# Computed ionisation energy, minimum direct gap and electron affinity for films that contain aluminium

Calculations with r2SCAN in the unnamed code supply the ionisation energy, minimum direct gap and electron affinity of 11 films that contain aluminium, which the following table sets side by side.

| crystal | crystal structure | film | ionisation energy (eV) | minimum direct gap (eV) | electron affinity (eV) |
|---|---|---|---|---|---|
| Sr3Al2O6(101) | I4/mmm | 3.7 Å | 5.043 | 3.5 | 1.8 |
| AlN(10-10) | wurtzite | 10.8 Å | 5.803 | 3.3 | 2.6 |
| AlCuO2(10-10) | P6_3/mmc | 12.3 Å | 4.816 | 2.3 | 3.1 |
| Al2O3(001) | C2/m | 11.0 Å | 6.851 | 3.6 | 3.3 |
| Al3InSb3As(11-20) | R3m | 4.3 Å | 4.426 | 1.3 | 3.4 |
| Al4GaP5(100) | Imm2 | 3.9 Å | 6.236 | 2.7 | 3.6 |
| AlAs(10-10) | wurtzite | 6.9 Å | 5.659 | 2.2 | 3.7 |
| GaAlAs2(100) | Pmn2_1 | 12.2 Å | 5.402 | 1.3 | 4.1 |
| AlInP2(11-20) | R3m | 9.9 Å | 5.646 | 1.6 | 4.3 |
| Al2GaP3(11-20) | P3m1 | 9.7 Å | 5.832 | 1.5 | 4.5 |
| Al3In3Sb2AsP3(10-10) | P31m | 6.3 Å | 5.365 | 1.2 | 4.5 |

The minimum direct gap ranges from 1.2 eV for Al3In3Sb2AsP3(10-10) up to 3.6 eV for Al2O3(001). Sort the crystals by minimum direct gap, and their electron affinities mostly run the other way. The trend does not hold for AlInP2(11-20) and Al3InSb3As(11-20). The minimum direct gap of AlInP2(11-20) (1.6 eV) exceeds that of Al3InSb3As(11-20) (1.3 eV), while the electron affinity of AlInP2(11-20) (4.3 eV) is larger than the 3.4 eV of Al3InSb3As(11-20). Compare Al2O3(001) with AlN(10-10) and the rule fails again. The minimum direct gap is larger for Al2O3(001), 3.6 eV rather than 3.3 eV. The electron affinity, however, is larger for Al2O3(001): 3.3 eV, where AlN(10-10) has 2.6 eV.